### Minimum direct gaps calculated for crystals that contain aluminium

Calculations with r2SCAN+rVV10, run in VASP, gave the minimum direct gaps of 7 crystals that contain aluminium, which are listed in the table. The crystal structures had been relaxed beforehand with PBE. The mean atomic mass in the table was not a result of the calculations but followed from the formula of each crystal.

```
crystal,structure,minimum direct gap (eV),mean atomic mass (u)
ScAl3O6,Cm,4.91,22.19
ScAlN2,Pna2_1,3.47,24.99
GaAlN2,P-4m2,3.13,31.18
InAlN2,Pna2_1,1.91,42.45
YAlGaN3,Imm2,1.84,37.94
Al3GaAs2P2,Fmm2,1.79,45.31
Al2GaInN4,R3m,1.29,36.82
```

ScAl3O6 gave the largest minimum direct gap of all the crystals listed (4.91 eV), and Al2GaInN4 gave the smallest minimum direct gap (1.29 eV). Crystals with a higher mean atomic mass mostly had a smaller minimum direct gap. InAlN2 did not follow this tendency. Its mean atomic mass was higher than that of Al2GaInN4 (42.45 u against 36.82 u), yet its minimum direct gap was larger, at 1.91 eV against 1.29 eV.